A data brief on crystals of space group Cm: maximum zone-centre phonon frequency without LO shift, Grüneisen parameter and Poisson's ratio

The maximum zone-centre phonon frequency without LO shift, Grüneisen parameter and Poisson's ratio shown for the following 13 crystals of space group Cm were obtained by calculation, with PBEsol as the method and VASP as the code. Mean atomic masses are derived from the formulas and are not outputs of the calculations.

| crystal | max. phonon at Γ, no LO shift (cm⁻¹) | Grüneisen parameter at 300 K | mean atomic mass (u) | Poisson's ratio |
|---|---|---|---|---|
| AlBN2 | 1128 | 1.007 | 16 | 0.240 |
| ScAl3N4 | 733 | 0.705 | 23 | 0.305 |
| Al3InN4 | 728 | 0.743 | 31 | 0.278 |
| B3SbAsP | 763 | 0.759 | 43 | 0.161 |
| Zn3CdO4 | 530 | 0.402 | 47 | 0.392 |
| Al2GaAs2P | 415 | 0.522 | 51 | 0.263 |
| Al3SbAsP | 413 | 0.433 | 51 | 0.273 |
| Zn3CdS4 | 329 | 0.670 | 55 | 0.329 |
| Mg4TeSe3 | 301 | 0.352 | 58 | 0.362 |
| MgZnSe2 | 306 | 0.515 | 62 | 0.344 |
| MgZn3Se4 | 310 | 0.617 | 67 | 0.329 |
| Mg3CdTe4 | 275 | 0.261 | 87 | 0.360 |
| In3SbAsP | 303 | 0.532 | 95 | 0.293 |

The Grüneisen parameter ranges from 0.261 for Mg3CdTe4 to 1.007 for AlBN2. On the whole, the maximum zone-centre phonon frequency without LO shift and the Grüneisen parameter rise together: a higher maximum zone-centre phonon frequency without LO shift mostly goes with a larger Grüneisen parameter. The trend does not hold for Zn3CdO4 and MgZn3Se4. Although Zn3CdO4 has a higher maximum zone-centre phonon frequency without LO shift (530 cm⁻¹ versus 310 cm⁻¹), its Grüneisen parameter is smaller, at 0.402 compared with 0.617.